# Calculated density of states near the Fermi level and density for crystals that contain germanium

This table covers 10 crystals that contain germanium. The columns give density of states near the Fermi level and density, calculated with PBEsol using GPAW 26.7.0.

| crystal | DOS within 0.2 eV of the Fermi level (states/eV per atom) | density (g/cm³) |
|---|---|---|
| V6GePb (P-6m2) | 1.27 | 8.398 |
| PdRu5SiGe2 (Amm2) | 0.86 | 10.354 |
| Nb3Co3Si2Ge (P-6) | 0.83 | 8.066 |
| Cr3Mo3Ge2 (R32) | 0.68 | 9.202 |
| Ta3SiGe4 (P-43m) | 0.67 | 7.484 |
| BeCoNiGe (F-43m) | 0.62 | 7.998 |
| ZrCoSiGe (Pm) | 0.54 | 6.870 |
| Mg2Ge (I4/mcm) | 0.40 | 3.279 |
| ZrWSi3Ge (Amm2) | 0.35 | 7.940 |
| GeSn2Pb5 (Pmm2) | 0.21 | 7.611 |

The density ranges from 3.279 g/cm³ for Mg2Ge to 10.354 g/cm³ for PdRu5SiGe2. Sorting by the density of states near the Fermi level roughly sorts the crystals by the density as well, in the same direction. Ta3SiGe4 and ZrWSi3Ge go against the tendency. The density of states near the Fermi level is higher for Ta3SiGe4, at 0.67 states/eV per atom against 0.35 states/eV per atom. Its density is still lower, at 7.484 g/cm³ against 7.940 g/cm³. ZrCoSiGe and GeSn2Pb5 form one more exception. ZrCoSiGe has the higher density of states near the Fermi level of the two, 0.54 states/eV per atom against 0.21 states/eV per atom. Its density is lower all the same, 6.870 g/cm³ against 7.611 g/cm³. Some of these crystals exist only on paper. Calculations like these cannot show which of them can be made.